### Calculated band gaps of crystals that contain mercury

Using GPAW, the band gaps were calculated at the LDA level for 10 crystals that contain mercury, and the values are summarised in the following table. All calculations were carried out on structures relaxed beforehand with PBEsol. Mean atomic masses were computed from the chemical formulae and do not depend on the calculations.

```
crystal     structure  band gap (eV)  mean atomic mass (u)
CeHgPd          P-62m           0.00                149.04
Cd2HgTeS2        P3m1           0.00                102.86
Zn2HgTe3         P3m1           0.15                119.02
CuHg3          I4/mmm           0.00                166.33
HgN2             C2/m           0.52                 76.20
CsHgAs3O6          R3           1.45                 59.48
MgHg2S3         I-4m2           0.43                 86.94
Mg3Zn2HgO6         Cm           0.71                 41.69
HgPb3Te3S        P3m1           0.00                154.63
Cd5HgS6         P-3m1           0.00                 79.58
```

The mean atomic mass broadly decreases as the band gap increases across the table. Zn2HgTe3 and Cd5HgS6 depart from this pattern: with 0.15 eV against 0.00 eV, Zn2HgTe3 has the larger band gap, yet its mean atomic mass of 119.02 u is higher than the 79.58 u found for Cd5HgS6.

It is well established that LDA tends to underestimate band gaps relative to measurement.